This table lists the formation energy, mean nearest-neighbour distance and band gap of 6 crystals of space group Ama2 that contain oxygen, calculated with r2SCAN in VASP 6.6.1.

```
crystal    formation energy (eV/atom)  mean nearest-neighbour distance (Å)  band gap (eV)
Ag2GePbO4                       -1.06                                 1.97            1.7
GaCd2AgO4                       -1.22                                 1.99            0.0
BaMgTe2O7                       -2.03                                 1.99            2.7
CaCO3                           -2.41                                 1.50            5.2
SiO2                            -3.05                                 1.61            6.4
La2YNbO7                        -3.67                                 2.12            3.4
```

The formation energy ranges from -3.67 eV/atom for La2YNbO7 up to -1.06 eV/atom for Ag2GePbO4. There is a general tendency here: the band gap is mostly smaller where the formation energy is higher. Ag2GePbO4 doesn't follow this tendency: its formation energy is higher than that of GaCd2AgO4 (-1.06 eV/atom against -1.22 eV/atom), yet its band gap is larger (1.7 eV against 0.0 eV).